The table lists the distance to the site's neighbours, maximum gap near the Fermi level and change in volume per atom of 10 point defects in crystals that contain silicon, calculated with PBEsol in Quantum ESPRESSO.

\begin{tabular}{lrrrrr}
\hline
crystal & crystal structure & defect & mean distance to neighbours (Å) & max. gap near the Fermi level (eV) & change in volume (\%) \\
\hline
TiSi2C3 & P3m1 & Ta-doped, cell of 48 atoms & 2.0222 & 1.0 & 0.5 \\
SiCO4 & C222\_1 & Al-doped, cell of 24 atoms & 1.7355 & 6.2 & 12.4 \\
Si4SnC5 & P3m1 & 20\% N & 1.8987 & 0.3 & -1.3 \\
CaLi2SiO4 & I-42m & Ge-doped, cell of 32 atoms & 1.7627 & 4.9 & 1.6 \\
SiO2 & C2 & 4.17\% N & 1.6790 & 4.1 & 0.8 \\
ZrHfSi2O8 & I-4m2 & 25\% Ga & 1.8118 & 5.1 & 2.9 \\
Si3SnO8 & Cmmm & Sb-doped, cell of 24 atoms & 2.0698 & 1.4 & 9.4 \\
Si5Ge & P2/m & As-doped, cell of 24 atoms & 2.4496 & 0.2 & -0.3 \\
Si3GeO8 & C2 & Sn-doped, cell of 24 atoms & 1.9291 & 3.9 & 3.8 \\
SiC & R3m & 12.5\% N & 1.8892 & 0.5 & -1.0 \\
\hline
\end{tabular}

Crystals with a larger change in volume per atom generally have a larger maximum gap near the Fermi level as well. Sb-doped Si3SnO8 departs from this tendency: its change in volume per atom is larger than that of Ge-doped CaLi2SiO4 (9.4 % against 1.6 %), yet its maximum gap near the Fermi level is smaller (1.4 eV against 4.9 eV). The change in volume per atom ranges from -1.3 % for Si4SnC5 with 20% N to 12.4 % for Al-doped SiCO4.